## Films with (110) faces and their calculated surface energy and minimum direct gap

The following table summarizes the surface energy and minimum direct gap calculated for 16 films with (110) faces, where every calculation used PBEsol in GPAW.

| crystal | crystal structure | film | surface energy (J/m²) | minimum direct gap (eV) |
|---|---|---|---|---|
| Al2O3(110) | C2/m | 11.3 Å | 2.384 | 2.76 |
| LuNiP(110) | half-Heusler | 4.1 Å | 1.507 | 0.26 |
| AlP(110) | zinc blende | 5.8 Å | 1.055 | 0.51 |
| MgZnO2(110) | P4/mmm | 6.4 Å | 0.879 | 2.64 |
| YVO4(110) | I4_1/amd | 10.1 Å | 0.810 | 2.73 |
| BaS(110) | rock salt | 15.7 Å | 0.722 | 1.63 |
| GaAs(110) | zinc blende | 10.1 Å | 0.693 | 1.04 |
| Ti3Pb2O8(110) | C2/m | 16.0 Å | 0.580 | 2.07 |
| GaSb(110) | zinc blende | 10.8 Å | 0.568 | 0.78 |
| ZnS(110) | zinc blende | 9.5 Å | 0.539 | 2.39 |
| ZrSnS4(110) | Imma | 7.7 Å | 0.424 | 0.91 |
| KInS2(110) | I-42d | 7.6 Å | 0.398 | 2.13 |
| ZnSe(110) | zinc blende | 4.0 Å | 0.346 | 2.43 |
| SrCaSbI(110) | P4/mmm | 9.9 Å | 0.279 | 0.42 |
| NaBr(110) | rock salt | 4.2 Å | 0.250 | 3.96 |
| TiS2(110) | I-42d | 5.7 Å | −0.079 | 1.19 |

Of all entries, NaBr(110) shows the largest minimum direct gap, 3.96 eV, and LuNiP(110) the smallest, 0.26 eV. Comparing the minimum direct gap with the surface energy, we find no clear trend in this table. With minimum direct gaps of 2.76 eV and 2.73 eV, Al2O3(110) and YVO4(110) are nearly alike in this respect, whereas their surface energies, 2.384 J/m² and 0.810 J/m², are clearly not.